### Table of work function and mean nearest-neighbour distance for films that contain tin

r2SCAN calculations in the unnamed plane-wave code give the work function and mean nearest-neighbour distance shown below for 8 films that contain tin.

| crystal | crystal structure | film | work function (eV) | mean nearest-neighbour distance (Å) |
|---|---|---|---|---|
| InSn(010) | C2/m | 11.8 Å | 3.9 | 3.1850 |
| InSnBi(100) | I4mm | 9.0 Å | 4.1 | 3.1842 |
| AgSnBi(11-20) | R-3m | 6.7 Å | 4.2 | 2.8163 |
| Ti3Sn(10-10) | P6_3/mmc | 15.2 Å | 4.3 | 2.8677 |
| NiPdSn4(101) | P4/mmm | 11.0 Å | 4.4 | 2.6776 |
| RuSn2(100) | I4/mcm | 9.5 Å | 4.4 | 2.6701 |
| W3Si3Ge2Sn(110) | – | 14 Å, Sn at the surface | 4.5 | 2.5869 |
| Ni3Sn3Bi(010) | Cm | 8.2 Å | 4.5 | 2.5657 |

Broadly, a crystal with a larger mean nearest-neighbour distance has a smaller work function. One case against the tendency is Ti3Sn(10-10) versus AgSnBi(11-20): mean nearest-neighbour distance 2.8677 Å against 2.8163 Å, but work function 4.3 eV against 4.2 eV, so the work function of Ti3Sn(10-10) is larger. Of all entries, InSn(010) has the largest mean nearest-neighbour distance, at 3.1850 Å, and Ni3Sn3Bi(010) the smallest, at 2.5657 Å.